### Results for crystals that contain silicon: volume per atom, transverse speed of sound and Poisson's ratio

For 9 crystals that contain silicon I computed the volume per atom, transverse speed of sound and Poisson's ratio with PBEsol in Quantum ESPRESSO. The table gives the results.

\begin{tabular}{lrrrr}
\hline
crystal & structure & volume per atom (Å³) & transverse speed of sound (km/s) & Poisson's ratio \\
\hline
TaSiC2 & R-3m & 9.7 & 4.30 & 0.24 \\
Y2Si2O7 & C2/m & 13.0 & 3.83 & 0.32 \\
VSiGe & I4mm & 13.4 & 4.50 & 0.19 \\
Li4Al4SiGe3 & P-43m & 17.4 & 4.13 & 0.17 \\
SrAlSiH & P3m1 & 18.4 & 3.66 & 0.19 \\
CaSi & Cmcm & 23.0 & 4.09 & 0.21 \\
SiSe2 & P3\_221 & 24.7 & 1.65 & 0.32 \\
SiSn & P-6m2 & 26.9 & 2.86 & 0.25 \\
BaSi & Cmcm & 30.2 & 2.04 & 0.28 \\
\hline
\end{tabular}

The volume per atom and the transverse speed of sound tend to run against each other: a larger volume per atom mostly comes with a lower transverse speed of sound. This does not hold for Li4Al4SiGe3 and Y2Si2O7. With 17.4 Å³ against 13.0 Å³, Li4Al4SiGe3 has the larger volume per atom, yet its transverse speed of sound is higher: 4.13 km/s against 3.83 km/s. Of all entries, BaSi shows the largest volume per atom, at 30.2 Å³, while the smallest volume per atom belongs to TaSiC2, at 9.7 Å³.